## Crystals that contain cobalt: calculated mean nearest-neighbour distance, density and Fermi velocity

In what follows, 8 crystals that contain cobalt are compared by their mean nearest-neighbour distance, density and Fermi velocity, all calculated with r2SCAN in VASP.

| crystal | mean nearest-neighbour distance (Å) | density (g/cm³) | mean Fermi velocity (×10⁵ m/s) |
|---|---|---|---|
| AlCo3 (Cu3Au type) | 2.534 | 7.35 | 3.205 |
| CoSi (NiAs type) | 2.301 | 5.96 | 5.539 |
| CoPtMo2 (P3m1) | 2.658 | 12.72 | 3.843 |
| Co2PBr (P-6m2) | 2.340 | 6.68 | 2.143 |
| CoCu (WC type) | 2.471 | 9.03 | 5.433 |
| ThCo2 (P6/mmm) | 2.524 | 11.03 | 1.444 |
| CoPt (CsCl type) | 2.620 | 15.24 | 4.395 |
| MnCo2 (CdI2 type) | 2.408 | 9.52 | 2.986 |

In general, a higher density goes together with a larger mean nearest-neighbour distance, though not in every case. An exception appears with MnCo2 and AlCo3. Although MnCo2 has the higher density (9.52 g/cm³ against 7.35 g/cm³), its mean nearest-neighbour distance of 2.408 Å is smaller than the 2.534 Å of AlCo3.